Computed degree of spin polarisation near the Fermi level and net spin moment per atom for crystals of space group P3m1

Calculated degree of spin polarisation near the Fermi level and net spin moment per atom (method r2SCAN, code VASP) are tabulated for 12 crystals of space group P3m1. Geometries were taken from a prior relaxation with PBEsol. The column for mean atomic mass is derived from the formula alone.

<table>
<tr><th>crystal</th><th>degree of spin polarisation (%)</th><th>net moment per atom (μB)</th><th>mean atomic mass (u)</th></tr>
<tr><td>Co3Ni2Pd</td><td>68</td><td>1.21</td><td>66.8</td></tr>
<tr><td>Co5CuPt2</td><td>62</td><td>1.20</td><td>93.5</td></tr>
<tr><td>Fe2PdPt</td><td>61</td><td>1.65</td><td>103.3</td></tr>
<tr><td>Co2NiPt</td><td>58</td><td>1.20</td><td>92.9</td></tr>
<tr><td>Fe2Co5Pt3</td><td>56</td><td>1.56</td><td>99.2</td></tr>
<tr><td>Mn2PCl</td><td>53</td><td>1.75</td><td>44.1</td></tr>
<tr><td>CoNi3PtGe</td><td>42</td><td>0.48</td><td>83.8</td></tr>
<tr><td>CoNiSn</td><td>31</td><td>0.41</td><td>78.8</td></tr>
<tr><td>MnCrSbP</td><td>16</td><td>1.36</td><td>64.9</td></tr>
<tr><td>TiNbCrN3</td><td>13</td><td>0.40</td><td>39.1</td></tr>
<tr><td>Al3CoPt4</td><td>5</td><td>0.21</td><td>115.0</td></tr>
<tr><td>Al3CoRh4</td><td>2</td><td>0.12</td><td>68.9</td></tr>
</table>

The net spin moment per atom ranges from 0.12 μB for Al3CoRh4 to 1.75 μB for Mn2PCl. Where the net spin moment per atom is larger, the degree of spin polarisation near the Fermi level is usually higher too. Compare Mn2PCl and Co3Ni2Pd: net spin moment per atom 1.75 μB and 1.21 μB, degree of spin polarisation near the Fermi level 53 % and 68 %. Despite the larger net spin moment per atom, Mn2PCl has the lower degree of spin polarisation near the Fermi level.